### Crystals of space group C2/m: calculated effective hole mass and minimum direct gap

This table gives the effective hole mass and minimum direct gap for 6 crystals of space group C2/m. The values come from calculations with vdW-DF-cx, done in SIESTA 5.4.2. All structures had first been relaxed with r2SCAN.

| crystal | hole mass (mₑ) | minimum direct gap (eV) |
|---|---|---|
| InCu7O4 | 1.4 | 0.6 |
| V2ZnO6 | 1.2 | 2.3 |
| NaCu7O4 | 1.0 | 0.9 |
| Cu7AgO4 | 0.8 | 0.5 |
| LiCu7O4 | 0.5 | 0.9 |
| TlCu7O4 | 0.5 | 0.7 |

No clear link between the effective hole mass and the minimum direct gap can be seen here.